For 17 films with (010) faces, the minimum direct gap, electron affinity and ionisation energy were computed at the LDA level in SIESTA 5.4.2 and are listed here. Before these calculations, all structures had already been relaxed with PBEsol.

```
crystal	crystal structure	film	minimum direct gap (eV)	electron affinity (eV)	ionisation energy (eV)
K4NaCl5(010)	Immm	6.2 Å	5.162	1.1	6.23
Mg4ZnO5(010)	Immm	8.4 Å	3.044	2.1	5.14
Zn2SeS(010)	Cm	3.9 Å	3.413	2.9	6.27
Cd3HgTe4(010)	Cm	4.6 Å	2.289	3.3	5.58
Li2ScBiS4(010)	C2/m	7.6 Å	2.283	3.3	5.58
Al2GaIn2As5(010)	Cm	4.1 Å	1.855	3.7	5.43
SiGe3(010)	Imm2	6.5 Å, H-capped	0.819	3.8	4.57
AlGaInSb3(010)	Imm2	4.4 Å	0.899	4.0	4.94
ZrHfO4(010)	Pc	5.0 Å	3.428	4.0	7.38
ZrO2(010)	Pca2_1	5.1 Å	3.338	4.1	7.36
MgZn3O4(010)	Cm	6.5 Å	1.990	4.3	6.23
Ca2Si2As3Br3(010)	Cm	8.2 Å	1.116	4.4	5.51
AgBi2S3Cl(010)	P2_1/m	6.0 Å	0.979	4.5	5.44
NaLiSb2Se4(010)	Cm	14.3 Å	0.348	4.6	4.99
TlBiCl4(010)	Cmmm	15.2 Å	1.646	4.9	6.47
NbAlO4(010)	Pnc2	6.9 Å	2.720	5.0	7.73
Cd2SnO4(010)	Pbam	5.0 Å	0.879	5.1	5.96
```

Crystals with a higher ionisation energy mostly had a larger minimum direct gap as well, though not in every case. The trend did not hold for TlBiCl4(010) and Mg4ZnO5(010): TlBiCl4(010) had the higher ionisation energy (6.47 eV, against 5.14 eV for Mg4ZnO5(010)), but its minimum direct gap, 1.646 eV, was smaller than that of Mg4ZnO5(010), 3.044 eV.

The trend also failed for NbAlO4(010) and K4NaCl5(010). Although NbAlO4(010) had a higher ionisation energy than K4NaCl5(010) (7.73 eV vs. 6.23 eV), the minimum direct gap of NbAlO4(010) (2.720 eV) was smaller than that of K4NaCl5(010) (5.162 eV). For the 6 crystals that contain oxygen, the mean ionisation energy came to 6.63 eV, compared with 5.55 eV for the others.